# Crystals that contain vanadium, calculated Poisson's ratio and elastic constant C11

Below are the Poisson's ratio and elastic constant C11 of 10 crystals that contain vanadium, as calculated using PET-OMAD-S in UPET.

| crystal | structure | Poisson's ratio | C11 (GPa) |
|---|---|---|---|
| LuVO4 | I4_1/amd | 0.31 | 194.7 |
| V2AlRe | Heusler | 0.39 | 233.7 |
| V2O3 | R-3m | 0.37 | 242.8 |
| Ba2VInO6 | P4/mmm | 0.26 | 253.8 |
| VInFe2 | Heusler | 0.34 | 305.0 |
| V4W3 | I4/mmm | 0.39 | 326.0 |
| TaVWC2 | R3m | 0.30 | 456.7 |
| VPt | P4/mmm | 0.25 | 533.3 |
| ZrV3C4 | Pm-3m | 0.24 | 554.8 |
| VB2 | P6/mmm | 0.18 | 648.9 |

On the whole, crystals with a higher Poisson's ratio have a lower elastic constant C11. V4W3 and LuVO4 are an exception: the Poisson's ratio of V4W3 is higher (0.39 against 0.31), but its elastic constant C11 of 326.0 GPa is higher than that of LuVO4 (194.7 GPa). The highest elastic constant C11 belongs to VB2 (648.9 GPa) and the lowest to LuVO4 (194.7 GPa).